Shear modulus, bulk modulus, formation energy and volume per atom across crystals of four elements

Here are the shear modulus, bulk modulus, formation energy and volume per atom of 21 crystals of four elements, as obtained from PET-MAD-S 1.6 calculations with UPET.

```
crystal	shear modulus (GPa)	bulk modulus (GPa)	formation energy (eV/atom)	volume per atom (Å³)
CsRbBa2I6 (Pmn2_1)	6	12.19	-2.1236	48.8
Rb2CdI3Cl (Immm)	6	15.92	-1.5436	41.0
CsKSnCl6 (F-43m)	7	12.73	-1.7613	29.9
K4HgAsP (R3m)	7	17.11	-0.5403	36.8
Cd4Hg2Te3Se3 (P3m1)	12	41.83	-0.5143	32.2
NaSr2CBr (P4mm)	14	20.61	-0.3898	29.6
Ba2SrPt3Sb3 (R32)	22	64.67	-1.0880	29.0
MgSiAsP (R3m)	23	56.78	-0.2285	22.6
AlGaIn2Sb4 (P3m1)	24	46.01	-0.2143	32.1
TaSi3Ge3C (Cm)	25	94.47	0.3553	18.9
TaRe3Te4S4 (R3m)	28	66.42	-0.5775	22.0
AuPt3Sn2Bi2 (P3m1)	29	95.61	-0.3306	22.4
Zn8Te3Se2S3 (Pm)	29	58.91	-0.7771	23.6
AlIn2As2P (Imm2)	32	63.26	-0.4534	25.6
Hf2Ge3SnN8 (Pm)	38	105.26	-0.5253	14.5
Ti2NbSi2Ge (P2/m)	51	125.80	-0.4489	15.5
ZrTi2TaSi8 (Amm2)	95	135.76	-0.5206	14.8
TiAlMoC (P-3m1)	110	148.05	-0.5115	13.6
Ti3NbAl2N2 (P3m1)	115	147.68	-1.1898	13.4
HfTiSiC (Pmc2_1)	116	181.49	-0.4385	13.1
TaNbMoSi6 (P2)	147	176.95	-0.4567	14.0
```

The bulk modulus and the volume per atom tend to move in opposite directions in this table. Compare Ba2SrPt3Sb3 with MgSiAsP: at 64.67 GPa against 56.78 GPa, the bulk modulus of Ba2SrPt3Sb3 is higher, while its volume per atom of 29.0 Å³ is larger than the 22.6 Å³ of MgSiAsP.